Here you'll find 13 films with (100) faces that contain oxygen. For each, the ionisation energy, electron affinity and minimum direct gap were calculated with HSE06@PBE in GPAW 26.7.0. The structures used here come from an earlier relaxation with PBE.

```json
[
  {"crystal": "GeSnO4(100)", "crystal structure": "Cmmm", "film": "13.1 Å", "ionisation energy (eV)": 9.3, "electron affinity (eV)": 7.2, "minimum direct gap (eV)": 2.13},
  {"crystal": "SnO2(100)", "crystal structure": "rutile", "film": "12.0 Å", "ionisation energy (eV)": 9.4, "electron affinity (eV)": 6.6, "minimum direct gap (eV)": 2.86},
  {"crystal": "AlGaTeO6(100)", "crystal structure": "P-42_1m", "film": "9.1 Å", "ionisation energy (eV)": 9.1, "electron affinity (eV)": 6.4, "minimum direct gap (eV)": 2.74},
  {"crystal": "ZnSnO3(100)", "crystal structure": "C2/m", "film": "19.0 Å", "ionisation energy (eV)": 7.6, "electron affinity (eV)": 5.4, "minimum direct gap (eV)": 2.26},
  {"crystal": "Ga2O3(100)", "crystal structure": "C2/m", "film": "6.1 Å", "ionisation energy (eV)": 8.4, "electron affinity (eV)": 4.7, "minimum direct gap (eV)": 3.69},
  {"crystal": "Zn3SO2(100)", "crystal structure": "Imm2", "film": "6.9 Å", "ionisation energy (eV)": 7.3, "electron affinity (eV)": 4.1, "minimum direct gap (eV)": 3.26},
  {"crystal": "AlGaO3(100)", "crystal structure": "C2/m", "film": "6.0 Å", "ionisation energy (eV)": 8.6, "electron affinity (eV)": 3.8, "minimum direct gap (eV)": 4.83},
  {"crystal": "SiO2(100)", "crystal structure": "rutile", "film": "4.2 Å", "ionisation energy (eV)": 10.3, "electron affinity (eV)": 3.8, "minimum direct gap (eV)": 6.52},
  {"crystal": "LiGeBO4(100)", "crystal structure": "I-4", "film": "9.1 Å", "ionisation energy (eV)": 8.6, "electron affinity (eV)": 3.5, "minimum direct gap (eV)": 5.14},
  {"crystal": "PbSbBrO2(100)", "crystal structure": "I4mm", "film": "7.9 Å", "ionisation energy (eV)": 6.2, "electron affinity (eV)": 3.3, "minimum direct gap (eV)": 2.88},
  {"crystal": "ZrO2(100)", "crystal structure": "–", "film": "7 Å, O at the surface", "ionisation energy (eV)": 8.7, "electron affinity (eV)": 3.2, "minimum direct gap (eV)": 5.58},
  {"crystal": "ZrHfO4(100)", "crystal structure": "Cmmm", "film": "13.8 Å", "ionisation energy (eV)": 8.6, "electron affinity (eV)": 2.9, "minimum direct gap (eV)": 5.63},
  {"crystal": "CsNa2BO3(100)", "crystal structure": "Pmmn", "film": "5.9 Å", "ionisation energy (eV)": 4.1, "electron affinity (eV)": 0.9, "minimum direct gap (eV)": 3.32}
]
```

There is a general tendency here: the minimum direct gap is mostly smaller where the electron affinity is larger. SiO2(100) and CsNa2BO3(100) go against the trend. With 3.8 eV against 0.9 eV, SiO2(100) has the larger electron affinity, yet its minimum direct gap of 6.52 eV is larger than the 3.32 eV of CsNa2BO3(100). The 3 crystals that contain tin have a mean electron affinity of 6.4 eV, the others one of 3.7 eV.